Here we have calculated the surface energy and mean nearest-neighbour distance for 12 films with (11-20) faces, using PET-OMat-S+D3(BJ) as the method and UPET as the program, and collected the results in a table.

| crystal | crystal structure | film | surface energy (J/m²) | mean nearest-neighbour distance (Å) |
|---|---|---|---|---|
| ZrRuN2(11-20) | R-3m | 5.0 Å | 3.264 | 2.12 |
| GaSb(11-20) | wurtzite | 10.8 Å | 0.619 | 2.65 |
| GaP(11-20) | wurtzite | 9.6 Å | 0.942 | 2.34 |
| NaCoO2(11-20) | R-3m | 5.8 Å | 1.540 | 1.97 |
| CdTe(11-20) | wurtzite | 11.7 Å | 0.328 | 2.80 |
| GaInN2(11-20) | R3m | 6.8 Å | 1.612 | 1.96 |
| ZnS(11-20) | R3m | 5.7 Å | 0.689 | 2.28 |
| GaInSb2(11-20) | R3m | 9.1 Å | 0.559 | 2.71 |
| In2SbAs(11-20) | P3m1 | 8.9 Å | 0.502 | 2.69 |
| GaInAs2(11-20) | R3m | 6.2 Å | 0.709 | 2.51 |
| SrSb2O6(11-20) | P-31m | 8.1 Å | 1.428 | 2.02 |
| BeO(11-20) | wurtzite | 6.7 Å | 1.916 | 1.59 |

There is a clear inverse trend between the mean nearest-neighbour distance and the surface energy. On the whole, the crystals with a larger mean nearest-neighbour distance show a lower surface energy. We should not expect the rule to hold for every pair. For ZrRuN2(11-20) and NaCoO2(11-20), the mean nearest-neighbour distance values are 2.12 Å and 1.97 Å, so ZrRuN2(11-20) has the larger one, but the surface energy values are 3.264 J/m² and 1.540 J/m², and the surface energy of ZrRuN2(11-20) is higher. If we sort the table by mean nearest-neighbour distance, CdTe(11-20) comes out on top with 2.80 Å, and BeO(11-20) sits at the bottom with 1.59 Å.